### Outward shift of the neighbours and maximum shift of a host atom for a set of point defects in crystals that contain tin

Values: outward shift of the neighbours and maximum shift of a host atom of 10 point defects in crystals that contain tin, obtained from PET-OMat-S calculations run in UPET 0.3.1.

```
crystal   crystal structure                                                   defect  mean outward shift of neighbours (Å)  max. shift of a host atom (Å)
Sn3N4                 Fd-3m                              N vacancy, cell of 27 atoms                                  0.01                          0.187
Sn3Se2S4                  –  Se-on-S antisite (site 3 of 4), sheet, cell of 27 atoms                                  0.01                          0.027
Sn4As3P               Pm-3m       As-on-Sn antisite (next to 6 As), cell of 32 atoms                                 −0.06                          0.164
Si3Sn3N8                 Pm        Si-on-Sn antisite (site 2 of 3), cell of 28 atoms                                 −0.25                          0.358
Ge2Sn                  P3m1        Ge-on-Sn antisite (site 2 of 2), cell of 24 atoms                                 −0.12                          0.134
Si5Sn                  P31m                      Si-on-Sn antisite, cell of 36 atoms                                 −0.17                          0.188
SnSiO4              P-42_1m                      Sn-on-Si antisite, cell of 24 atoms                                  0.18                          0.229
SiSn9                   R3m               Sn vacancy (site 5 of 9), cell of 29 atoms                                 −0.68                          0.687
Si2GeSn                 R3m                      Ge-on-Sn antisite, cell of 28 atoms                                 −0.14                          0.140
Si7Sn                 I-42m                             Sn vacancy, cell of 31 atoms                                  0.70                          0.703
```

The maximum shift of a host atom is largest for the Sn vacancy in Si7Sn, at 0.703 Å, and smallest for the Se-on-S antisite in Sn3Se2S4, at 0.027 Å. Sorting by maximum shift of a host atom gives no clear order in outward shift of the neighbours.